For 8 crystals of three elements the calculated mean nearest-neighbour distance, Young's modulus and bulk modulus are given below. The calculations used SevenNet-l3i5 and were run in SevenNet.

| crystal | structure | mean nearest-neighbour distance (Å) | Young's modulus (GPa) | bulk modulus (GPa) |
|---|---|---|---|---|
| Al2SbAs | P3m1 | 2.55 | 60.90 | 54.27 |
| Al3NiRu | I4mm | 2.51 | 113.10 | 143.20 |
| MgZn2Se3 | P3m1 | 2.50 | 47.42 | 50.42 |
| Hf4AlN3 | P6_3/mmc | 2.35 | 185.43 | 175.13 |
| TiNbN2 | Pmm2 | 2.19 | 364.26 | 239.07 |
| NbMoN2 | P-6 | 2.04 | 191.43 | 320.31 |
| YGaO3 | P6_3cm | 2.01 | 180.68 | 155.55 |
| MgGeO3 | Pnma | 1.95 | 266.72 | 186.10 |

Of all entries, Al2SbAs shows the largest mean nearest-neighbour distance (2.55 Å) and MgGeO3 the smallest (1.95 Å). In most pairs of crystals, the one with the larger mean nearest-neighbour distance has the lower Young's modulus. TiNbN2 and YGaO3 go against this tendency. TiNbN2 has the larger mean nearest-neighbour distance (2.19 Å against 2.01 Å), yet its Young's modulus is higher (364.26 GPa against 180.68 GPa).